The following table gives Young's modulus and product of resistivity and mean free path for 7 crystals of space group P4/mmm that contain rhodium. The values were obtained with PBEsol, as implemented in Quantum ESPRESSO 7.5.

| crystal | Young's modulus (GPa) | resistivity × mean free path (×10⁻¹⁶ Ω m²) |
|---|---|---|
| NbRhIr2 | 502.81 | 10.9 |
| RhRu | 499.46 | 3.8 |
| NbCo2Rh | 382.26 | 9.2 |
| NbNi2Rh | 313.27 | 33.2 |
| NbRh | 240.99 | 5.6 |
| Al2NiRh | 222.16 | 11.1 |
| CuRh | 179.26 | 4.4 |

Among these crystals, the product of resistivity and mean free path is largest for NbNi2Rh, at 33.2 ×10⁻¹⁶ Ω m², and smallest for RhRu, at 3.8 ×10⁻¹⁶ Ω m². The product of resistivity and mean free path does not follow the Young's modulus in any clear way here.